# Volume per atom and band gap, computed for crystals that contain arsenic

This table contains 14 crystals that contain arsenic with their volume per atom and band gap, calculated with r2SCAN in VASP.

| crystal | structure | volume per atom (Å³) | band gap (eV) |
|---|---|---|---|
| LiAsSe2 | P4/mmm | 19.640 | 0.000 |
| TaNbAsP | Pc | 16.652 | 0.000 |
| TaNbMo2As8 | Pm | 17.572 | 0.000 |
| TaNbAsP | Imm2 | 16.665 | 0.000 |
| ThAsTe | P4/nmm | 27.669 | 0.000 |
| In6As3P2N | P3m1 | 25.285 | 0.000 |
| GaCdPd10As2 | Pmmm | 15.831 | 0.000 |
| TaNbAsP | Pmm2 | 16.653 | 0.000 |
| Ba3AsN | Pm-3m | 31.708 | 0.219 |
| Ba6AsPN2 | Fm-3m | 31.402 | 0.227 |
| FeAs2 | Pnnm | 14.982 | 0.487 |
| GaInAsP | Ima2 | 24.211 | 0.676 |
| Sr2AuAs | Heusler | 27.606 | 0.746 |
| ScAsO4 | I4_1/amd | 11.643 | 4.540 |

Among the crystals listed, volume per atom is largest for Ba3AsN and smallest for ScAsO4, with 31.708 Å³ and 11.643 Å³ respectively. The values of band gap give no clear indication of volume per atom here.